**Density and mean nearest-neighbour distance of crystals of space group P3_121 from calculation**

In a series of UPET calculations with PET-MAD-S 1.6+D3(BJ), the density and mean nearest-neighbour distance were determined for 7 crystals of space group P3_121, and the table summarizes the outcome.

```
crystal  density (g/cm³)  mean nearest-neighbour distance (Å)
S                   2.14                                 2.07
TiO2                2.26                                 1.81
SiO2                2.69                                 1.61
GeO2                4.32                                 1.74
Se                  4.75                                 2.38
Te                  6.07                                 2.84
CdTe                6.49                                 2.85
```

As a rule, though not without exceptions, the crystals with a higher density are also those with a larger mean nearest-neighbour distance. One pair that departs from this trend is SiO2 and S. Although the density of SiO2 is higher (2.69 g/cm³ compared with 2.14 g/cm³), its mean nearest-neighbour distance of 1.61 Å is smaller than the 2.07 Å found for S. Within the table, CdTe has the largest mean nearest-neighbour distance, at 2.85 Å, while SiO2 has the smallest, at 1.61 Å.